**Net spin moment per atom and work function of films that contain manganese: calculated values**

The following table holds the net spin moment per atom and work function of 16 films that contain manganese. The values come from calculations in CP2K 2026.2 with PBE. The structures used here come from a prior relaxation with PBEsol.

```
crystal,crystal structure,film,net moment per atom (μB),work function (eV)
MnSe(10-10),NiAs type,13.1 Å,2.1,4.788
TaMn2Al(110),Heusler,8.4 Å,0.8,4.673
MnP(100),Pnma,10.3 Å,0.9,4.638
MnFeB2(010),Pmc2_1,12.1 Å,0.9,4.614
MnTeS(100),Pca2_1,5.9 Å,1.0,4.587
MnSb(11-20),NiAs type,4.0 Å,1.5,4.440
MnSn2(101),I4/mcm,8.2 Å,0.8,4.330
Mn2Ni5W3(110),–,"9 Å, Mn at the surface",0.7,4.315
MnRh(110),CsCl type,12.7 Å,2.1,4.280
Mn3Sn(0001),P6_3/mmc,6.4 Å,1.6,4.036
BaMn2P2(101),I4/mmm,3.6 Å,1.2,3.999
Mn2Sb(100),P4/nmm,3.9 Å,2.4,3.943
MnFeCo(010),–,"8 Å, Mn at the surface",2.5,3.862
BaNbMnAs2(100),I-4m2,8.0 Å,0.4,3.675
Y5Mn5Al3Ga2(100),–,"10 Å, Ga at the surface",0.9,3.567
Mg5Mn2Zn3O10(001),–,"11 Å, Mn at the surface",0.5,1.779
```

Of all entries, MnFeCo(010) has the largest net spin moment per atom (2.5 μB) and BaNbMnAs2(100) the smallest net spin moment per atom (0.4 μB). The net spin moment per atom and the work function appear unrelated in these data.